The density of states near the Fermi level, degree of spin polarisation near the Fermi level and net spin moment per atom of crystals of space group P-3m1

Using FLEUR MaX-R8.1 at the PBE level, we obtain the density of states near the Fermi level, degree of spin polarisation near the Fermi level and net spin moment per atom for 13 crystals of space group P-3m1. The table below summarizes them. Unlike the other columns, the mean atomic mass requires no calculation, since the formula determines it.

```
crystal    mean atomic mass (u)  DOS within 0.2 eV of the Fermi level (states/eV per atom)  degree of spin polarisation (%)  net moment per atom (μB)
NiCu3Pt2                 106.58                                                       0.82                               49                       0.1
Mn3CdTe4                  98.45                                                       0.57                               17                       1.6
MnCoTe2                   92.27                                                       0.98                               46                       1.3
TiSn                      83.29                                                       0.95                               29                       0.5
NiPd                      82.56                                                       1.97                               76                       0.5
Fe5Pt                     79.05                                                       0.99                               56                       2.3
Fe5Pd                     64.27                                                       1.00                               60                       2.3
FeCo3                     58.16                                                       1.10                               62                       1.8
Fe5Ni                     56.32                                                       1.06                               57                       2.2
Zr2CrCN2                  45.74                                                       0.27                               31                       0.4
TiAl3Co2                  41.11                                                       0.87                               13                       0.2
Ti2CrN3                   31.63                                                       0.48                               13                       0.4
Na2CoNiO4                 28.45                                                       0.37                               82                       0.1
```

Averaged over the 4 crystals that contain iron, the net spin moment per atom is 2.1 μB. For the rest of the table it is 0.6 μB. As a rule, though not without exception, the crystals with the larger net spin moment per atom also show the higher density of states near the Fermi level. Compare Fe5Pt with NiPd. The net spin moment per atom of Fe5Pt is larger (2.3 μB against 0.5 μB), while its density of states near the Fermi level is lower (0.99 states/eV per atom against 1.97 states/eV per atom).